Calculated values of minimum direct gaps are reported here for 12 crystals of space group I-42m. They were obtained with VASP 6.6.1 at the G0W0@PBE level. Prior to these calculations, the geometries were optimised with PBEsol. The mean atomic mass listed in the table is not a calculated quantity but follows directly from the chemical formula.

| crystal | mean atomic mass (u) | minimum direct gap (eV) |
|---|---|---|
| YScAl2O6 | 28.38 | 5.1 |
| Zr2HfTiO8 | 44.73 | 5.4 |
| ZrHf2TiO8 | 52.01 | 5.4 |
| ZrHf2TiSe8 | 93.99 | 1.1 |
| KAg2PS4 | 51.76 | 2.8 |
| Hf3TiO8 | 59.28 | 5.6 |
| LaYAl2O6 | 37.78 | 5.3 |
| Rb2KTaO8 | 43.25 | 6.4 |
| SrLi2SnS4 | 43.56 | 4.0 |
| Zr2HfSiO8 | 43.08 | 6.3 |
| SrZrAl2O6 | 32.88 | 4.5 |
| ZrHf3O8 | 62.89 | 6.0 |

Within this set, the minimum direct gap shows no systematic dependence on the mean atomic mass. With a mean atomic mass of 43.25 u for Rb2KTaO8 and 43.56 u for SrLi2SnS4, the two crystals are almost equal in this respect, but the minimum direct gap is 6.4 eV for Rb2KTaO8 and 4.0 eV for SrLi2SnS4.